Films that contain oxygen: band gap and surface energy

We report here the band gap and surface energy of 16 films that contain oxygen, as calculated at the PBEsol level in the unnamed plane-wave code.

```
crystal            crystal structure    film  band gap (eV)  surface energy (J/m²)
K2Ge2Pb2O7(10-10)                P-3  15.0 Å          2.516                  0.583
SrHfO3(100)                     Pnma   8.7 Å          3.636                  1.361
Cs2O(001)                       Pnnm   4.2 Å          0.260                  0.126
HfO2(101)                   P4_2/nmc  11.7 Å          4.175                  1.239
GdNbO4(101)                   I4_1/a  14.2 Å          2.921                  1.057
LiInO2(100)                 I4_1/amd   4.3 Å          1.885                  0.789
Si2N2O(110)                   Cmc2_1  18.8 Å          3.774                  1.926
La2MgMnO6(11-20)                 R-3   5.5 Å          0.928                  1.179
Ti3Pb2O8(110)                   C2/m  16.0 Å          1.927                  0.565
Mg4ZnO5(100)                    C2/m  17.2 Å          0.282                  3.087
ZrO(10-10)                     P-62m   7.6 Å          0.000                  2.348
MgZnO2(010)                     C2/m   6.0 Å          1.050                  1.847
Ba2IrO4(100)                  I4/mmm   6.0 Å          0.000                  0.953
RbBrO3(11-20)                    R3m   6.1 Å          4.424                  0.169
HfVO4(010)                      Cmmm   9.9 Å          0.000                  0.732
TiAlO3(11-20)                    R3c   7.4 Å          0.000                  1.545
```

Within this set, the surface energy does not vary with the band gap in any systematic way.